# Films with (010) faces and their surface energy, work function, mean nearest-neighbour distance and density of states near the Fermi level

Listed here are 10 films with (010) faces with their surface energy, work function, mean nearest-neighbour distance and density of states near the Fermi level, each obtained from a PBEsol calculation in VASP.

| crystal | crystal structure | film | surface energy (J/m²) | work function (eV) | mean nearest-neighbour distance (Å) | DOS within 0.2 eV of the Fermi level (states/eV per atom) |
|---|---|---|---|---|---|---|
| Al3NiRu2(010) | Cmmm | 12.3 Å | 2.486 | 4.87 | 2.514 | 0.43 |
| GaNi2Bi(010) | Pmc2_1 | 18.0 Å | 0.801 | 4.29 | 2.432 | 0.43 |
| PtRu5(010) | Pmmn | 19.3 Å | 3.332 | 5.31 | 2.601 | 1.05 |
| Pd2Ir(010) | Cmmm | 5.8 Å | 2.727 | 5.42 | 2.673 | 1.72 |
| Hf3Ti2C5(010) | Immm | 6.8 Å | 1.896 | 4.14 | 2.190 | 0.17 |
| Ti2CoPtSi2(010) | P2_1/m | 7.4 Å | 2.733 | 4.62 | 2.327 | 0.94 |
| TiSiGe(010) | Fdd2 | 6.5 Å | 1.962 | 4.03 | 2.591 | 1.00 |
| TiSi2(010) | Fddd | 6.1 Å | 2.149 | 4.74 | 2.502 | 0.61 |
| TiMo3N2(010) | Imm2 | 4.2 Å | 2.111 | 3.98 | 2.073 | 0.74 |
| ZnAsS(010) | Pnma | 5.5 Å | 0.472 | 4.89 | 2.327 | 0.37 |

Crystals with a higher density of states near the Fermi level mostly have a larger mean nearest-neighbour distance as well, though not in every case. Against this trend, Ti2CoPtSi2(010) has a higher density of states near the Fermi level than Al3NiRu2(010) (0.94 states/eV per atom and 0.43 states/eV per atom), but its mean nearest-neighbour distance of 2.327 Å is smaller than the 2.514 Å of Al3NiRu2(010). At 2.673 Å, the mean nearest-neighbour distance of Pd2Ir(010) is the largest in the set, while TiMo3N2(010) comes lowest with 2.073 Å.